Exercise: degree of spin polarisation near the Fermi level, density of states near the Fermi level and net spin moment per atom for a set of crystals that contain carbon

The degree of spin polarisation near the Fermi level, density of states near the Fermi level and net spin moment per atom of 6 crystals that contain carbon appear in the table that follows. They come from calculations with LDA, carried out in Quantum ESPRESSO. It should be borne in mind that the atomic positions and cell shapes come from a prior relaxation with PBEsol. The mean atomic mass is simply worked out from the formula, and so stands apart from the calculated values.

| crystal | structure | degree of spin polarisation (%) | DOS within 0.2 eV of the Fermi level (states/eV per atom) | mean atomic mass (u) | net moment per atom (μB) |
|---|---|---|---|---|---|
| Mn6GeSnC2 | P4/mmm | 41 | 0.7 | 54 | 0.585 |
| AlFe3C | Pm-3m | 43 | 1.2 | 41 | 0.294 |
| CrC | rock salt | 34 | 1.1 | 32 | 0.272 |
| Cr4C3N | Pm-3m | 41 | 1.0 | 32 | 0.523 |
| GaFe3C | Pm-3m | 48 | 1.0 | 50 | 0.581 |
| Ca3VAs2C | P-6m2 | 12 | 0.7 | 48 | 0.293 |

The mean atomic mass and the net spin moment per atom broadly rise together: the crystals with a higher mean atomic mass are, for the most part, those with a larger net spin moment per atom. Compare Ca3VAs2C with Cr4C3N: Ca3VAs2C has the higher mean atomic mass, 48 u as against 32 u, and yet its net spin moment per atom (0.293 μB) is smaller than that of Cr4C3N (0.523 μB). The net spin moment per atom is largest for Mn6GeSnC2 (0.585 μB) and smallest for CrC (0.272 μB).